## Minimum optical phonon frequency, minimum direct gap, refractive index and static permittivity for crystals of four elements

Below are minimum optical phonon frequency, minimum direct gap, refractive index and static permittivity of 17 crystals of four elements, all computed with r2SCAN+D4 in the unnamed code.

```
crystal,min. optical phonon at Γ (cm⁻¹),minimum direct gap (eV),long-wavelength refractive index,static relative permittivity
La4TeSO4 (Cmmm),53.60,2.87,2.381,34.59
SrBiIO2 (Cmcm),57.52,3.77,2.124,12.44
AlGa3As2P2 (Cm),69.94,1.73,3.095,11.59
Ga4CN2O (I-42m),171.58,2.14,2.396,11.24
Al4GaAsP4 (R3m),60.58,2.31,2.807,9.97
MgGaInO4 (Imma),97.61,2.98,1.890,9.81
Zn2GaPN4 (I-4),175.58,3.46,2.259,9.79
Al4CN2O (I-42m),317.55,3.03,2.148,9.10
Be2InCuS4 (I-42m),110.72,2.11,2.476,8.91
AlGaCu2S4 (I-4),83.15,1.77,2.581,8.70
Be2GaCuS4 (I-42m),127.69,2.81,2.451,8.35
MgZnCd2S4 (Pm),41.62,2.25,2.221,8.02
MgAlGaSe4 (I-4),83.68,2.97,2.323,7.99
KMg2InS4 (I-42m),89.72,2.97,2.047,7.56
Mg2InAgS4 (I-42m),58.21,2.25,2.198,7.38
AlAgSiS4 (I-4),65.53,3.49,2.238,7.33
LiMg2InS4 (I-42m),107.12,3.32,2.041,6.78
```

Of all entries, SrBiIO2 has the largest minimum direct gap (3.77 eV) and AlGa3As2P2 the smallest (1.73 eV). A larger minimum direct gap tends to go with a lower refractive index.

Against this tendency, the minimum direct gap of AlAgSiS4 exceeds that of KMg2InS4 (3.49 eV against 2.97 eV), while its refractive index is higher: 2.238 against 2.047. Another exception: MgAlGaSe4 has a larger minimum direct gap than Mg2InAgS4 (2.97 eV against 2.25 eV) and still a higher refractive index (2.323 against 2.198). Averaged over the 3 crystals that contain copper, the minimum direct gap is 2.23 eV. Over the remaining crystals it is 2.82 eV.